**Overview of lattice parameter a, density and shear modulus in crystals with the rock-salt structure**

This table collects calculated lattice parameter a, density and shear modulus for 11 crystals with the rock-salt structure, obtained with PBE in VASP.

| crystal | a (Å) | density (g/cm³) | shear modulus (GPa) |
|---|---|---|---|
| LiBr | 5.5083 | 3.451 | 16.23 |
| LaBi | 6.6559 | 7.837 | 26.37 |
| ScTe | 5.8967 | 5.590 | 27.95 |
| NaF | 4.6966 | 2.692 | 30.10 |
| LaS | 5.8779 | 5.592 | 40.55 |
| HfS | 5.1580 | 10.191 | 47.65 |
| YAs | 5.8268 | 5.500 | 51.16 |
| SnC | 4.8000 | 7.851 | 98.50 |
| GeC | 4.3922 | 6.689 | 106.30 |
| LuN | 4.7524 | 11.694 | 145.48 |
| WC | 4.3838 | 15.442 | 167.08 |

The density ranges from 2.692 g/cm³ for NaF to 15.442 g/cm³ for WC. Crystals with a higher density mostly have a higher shear modulus as well, though not without exception. Against this tendency, LaBi combines a higher density than YAs (7.837 g/cm³ against 5.500 g/cm³) with a shear modulus that is lower (26.37 GPa against 51.16 GPa). For the 3 crystals that contain carbon, the mean density comes to 9.994 g/cm³. The remaining crystals average 6.568 g/cm³.